Films with (010) faces, calculated work function, mean nearest-neighbour distance and surface energy

I calculated the work function, mean nearest-neighbour distance and surface energy for 14 films with (010) faces with PBEsol, using Quantum ESPRESSO 7.5, and list the results below.

| crystal | crystal structure | film | work function (eV) | mean nearest-neighbour distance (Å) | surface energy (J/m²) |
|---|---|---|---|---|---|
| AgW3(010) | Cmmm | 8.8 Å | 4.840 | 2.64 | 2.7 |
| HfTa2V2C5(010) | Immm | 4.4 Å | 3.436 | 2.09 | 1.8 |
| CoNiSiGe(010) | Pmc2_1 | 17.5 Å | 4.375 | 2.27 | 2.2 |
| ZrTiSi4(010) | Amm2 | 3.6 Å | 4.406 | 2.44 | 2.2 |
| NiSi(010) | Pmmn | 4.9 Å | 4.718 | 2.30 | 2.0 |
| Hf2TiMoC4(010) | C2/m | 6.3 Å | 3.761 | 2.06 | 3.4 |
| ScVB2(010) | P2_1/m | 4.6 Å | 3.697 | 1.98 | 2.9 |
| PdPtGe2(010) | Pmc2_1 | 18.5 Å | 4.790 | 2.47 | 1.9 |
| Ni2SiGe(010) | P2_1/m | 5.1 Å | 4.660 | 2.26 | 1.9 |
| YScIn2N4(010) | C2/m | 8.3 Å | 3.881 | 2.21 | 2.1 |
| Al2CoCu(010) | Pmn2_1 | 9.4 Å | 4.373 | 2.47 | 1.7 |
| SrVN2(010) | P2_1/c | 11.0 Å | 2.986 | 1.96 | 1.5 |
| WMo2(010) | Fmmm | 11.1 Å | 4.697 | 2.66 | 3.3 |
| TiW4(010) | Fmmm | 9.0 Å | 4.872 | 2.68 | 3.3 |

On the whole, the mean nearest-neighbour distance rises with the work function, though not for every pair. Ni2SiGe(010) goes against this. Its work function is larger than that of Al2CoCu(010) (4.660 eV against 4.373 eV), yet its mean nearest-neighbour distance is smaller (2.26 Å against 2.47 Å). The work function ranges from 2.986 eV for SrVN2(010) to 4.872 eV for TiW4(010). Averaged over the 3 crystals that contain vanadium, the work function is 3.373 eV. For the rest it is 4.488 eV.